# Crystals of space group P3m1: calculated densities

For 18 crystals of space group P3m1, densities were computed using PBEsol in VASP 6.6.1, and the results are collected below. The column for mean atomic mass is taken from the formula of each crystal.

```
crystal        density (g/cm³)  mean atomic mass (u)
ZnCoTeO                    6.5                 66.98
ZrSi3C4                    4.0                 27.94
InCoAgPd3                 10.9                100.15
Cd3Hg5S8                   6.6                 99.79
Ni3PtTe3Se                 9.7                104.12
Ca2Mg4Bi3P                 5.1                 83.53
Si2GeSn                    4.3                 61.88
Y2Sc3AlN6                  5.0                 35.31
ZrHfSnPb3O9                9.0                 76.93
MgSiP2                     2.2                 28.58
AlGa3Sb4                   5.2                 90.40
Si3Ge2C5                   4.3                 28.96
MgZnAsF                    3.8                 45.90
MgCdO2                     5.0                 42.18
Nb3RuN4                    8.6                 54.48
TiNb2MoN4                  7.9                 48.21
MnFePb4Te2Se4              8.0                125.89
Ti3Al2W3C4                 9.1                 66.43
```

Of all entries, InCoAgPd3 has the highest density (10.9 g/cm³) and MgSiP2 the lowest (2.2 g/cm³). Crystals with a higher density mostly have a higher mean atomic mass as well, though not in every case. Compare Nb3RuN4 with Ca2Mg4Bi3P. The density of Nb3RuN4 is 8.6 g/cm³, that of Ca2Mg4Bi3P 5.1 g/cm³, and yet the mean atomic mass of Nb3RuN4 (54.48 u) is lower than that of Ca2Mg4Bi3P (83.53 u). Density is mean atomic mass over volume per atom. For Ca2Mg4Bi3P the atoms are heavier, but the volume per atom is 27.26 Å³ against 10.49 Å³ for Nb3RuN4. This larger volume makes Ca2Mg4Bi3P the less dense crystal. Mean density: 3.7 g/cm³ for the 4 crystals that contain silicon, 7.2 g/cm³ for all others.